This table collects calculated values of maximum zone-centre phonon frequency without LO shift and transverse speed of sound for 11 crystals that contain oxygen. The calculations used PET-OMAD-S as implemented in UPET.

| crystal | max. phonon at Γ, no LO shift (cm⁻¹) | transverse speed of sound (km/s) |
|---|---|---|
| NaReO4 (I4_1/a) | 961.44 | 1.528 |
| Ni3O2 (R-3m) | 686.55 | 1.782 |
| La2O3 (R-3c) | 470.22 | 2.039 |
| Ca4Bi2O (I4/mmm) | 317.72 | 2.352 |
| ZnO (wurtzite) | 524.42 | 2.591 |
| Zn2GaIn3O8 (R-3m) | 602.69 | 3.095 |
| TaSbO5 (Cmmm) | 1019.03 | 3.369 |
| GaInO3 (P6_3/mmc) | 643.16 | 3.370 |
| VGaO4 (Cmcm) | 941.79 | 3.600 |
| Sr2CaO3 (P-3m1) | 458.46 | 3.603 |
| WMoO6 (Fm-3m) | 1001.41 | 4.572 |

No clear trend links the transverse speed of sound to the maximum zone-centre phonon frequency without LO shift here. At 4.572 km/s, the transverse speed of sound of WMoO6 is the highest in the table. At the other end stands NaReO4, with 1.528 km/s.